For 11 crystals of space group P6_3/mmc, the Poisson's ratio, transverse speed of sound and Young's modulus were calculated with CP2K 2026.2 at the LDA level. The results are given in the table.

<table>
<tr><th>crystal</th><th>Poisson's ratio</th><th>transverse speed of sound (km/s)</th><th>Young's modulus (GPa)</th></tr>
<tr><td>CsHgSb</td><td>0.278</td><td>1.5</td><td>36</td></tr>
<tr><td>KHgSb</td><td>0.240</td><td>1.6</td><td>41</td></tr>
<tr><td>TlBiS2</td><td>0.300</td><td>1.8</td><td>62</td></tr>
<tr><td>Sn</td><td>0.248</td><td>2.2</td><td>70</td></tr>
<tr><td>InTlS2</td><td>0.300</td><td>2.0</td><td>71</td></tr>
<tr><td>AlInS3</td><td>0.328</td><td>3.0</td><td>92</td></tr>
<tr><td>Ag</td><td>0.371</td><td>1.9</td><td>103</td></tr>
<tr><td>Ni2Sn</td><td>0.393</td><td>2.1</td><td>120</td></tr>
<tr><td>Ge</td><td>0.205</td><td>3.1</td><td>130</td></tr>
<tr><td>Si</td><td>0.227</td><td>5.2</td><td>158</td></tr>
<tr><td>ScN</td><td>0.322</td><td>4.4</td><td>194</td></tr>
</table>

Where the transverse speed of sound is higher, the Young's modulus is mostly higher too. A departure from this tendency is seen for Sn and Ag. Although the transverse speed of sound of Sn (2.2 km/s) is higher than that of Ag (1.9 km/s), its Young's modulus is lower, at 70 GPa against 103 GPa. An exception is likewise recorded for AlInS3 relative to Ni2Sn. The higher transverse speed of sound belongs to AlInS3, at 3.0 km/s against 2.1 km/s, yet a Young's modulus of 92 GPa is obtained for AlInS3, which is lower than the 120 GPa of Ni2Sn.